# Formation energy, effective electron mass and band gap computed for crystals of space group Pm-3m

The table lists formation energy, effective electron mass and band gap for 10 crystals of space group Pm-3m, calculated with r2SCAN in VASP 6.6.1.

```json
[
  {"crystal": "Ca3AsCl3", "formation energy (eV/atom)": -2.30, "electron mass (mₑ)": 0.5, "band gap (eV)": 2.19},
  {"crystal": "Sr3AsBr3", "formation energy (eV/atom)": -2.19, "electron mass (mₑ)": 0.4, "band gap (eV)": 1.86},
  {"crystal": "Li4I3Br", "formation energy (eV/atom)": -1.57, "electron mass (mₑ)": 0.4, "band gap (eV)": 4.90},
  {"crystal": "Sr3SnTe4", "formation energy (eV/atom)": -1.57, "electron mass (mₑ)": 0.1, "band gap (eV)": 0.86},
  {"crystal": "Mg3CdO4", "formation energy (eV/atom)": -2.44, "electron mass (mₑ)": 0.3, "band gap (eV)": 1.83},
  {"crystal": "SrSn3Te4", "formation energy (eV/atom)": -0.68, "electron mass (mₑ)": 0.1, "band gap (eV)": 0.36},
  {"crystal": "ZrHf3O8", "formation energy (eV/atom)": -3.82, "electron mass (mₑ)": 0.9, "band gap (eV)": 3.97},
  {"crystal": "Li4IBr3", "formation energy (eV/atom)": -1.74, "electron mass (mₑ)": 0.4, "band gap (eV)": 5.66},
  {"crystal": "Ca3BiCl3", "formation energy (eV/atom)": -2.06, "electron mass (mₑ)": 0.5, "band gap (eV)": 2.16},
  {"crystal": "Sr3PbS4", "formation energy (eV/atom)": -2.03, "electron mass (mₑ)": 0.2, "band gap (eV)": 1.76}
]
```

A larger effective electron mass tends to go with a larger band gap in this set. Compare Ca3AsCl3 with Li4IBr3: effective electron mass 0.5 mₑ and 0.4 mₑ, band gap 2.19 eV and 5.66 eV. Here the larger effective electron mass comes with the smaller band gap. The same holds for Ca3BiCl3 and Li4I3Br. With 0.5 mₑ, Ca3BiCl3 has a larger effective electron mass than Li4I3Br at 0.4 mₑ, but its band gap of 2.16 eV is smaller than the value of 4.90 eV found for Li4I3Br. For the remaining entries the mean effective electron mass is 0.5 mₑ, against 0.2 mₑ for the 4 that contain strontium.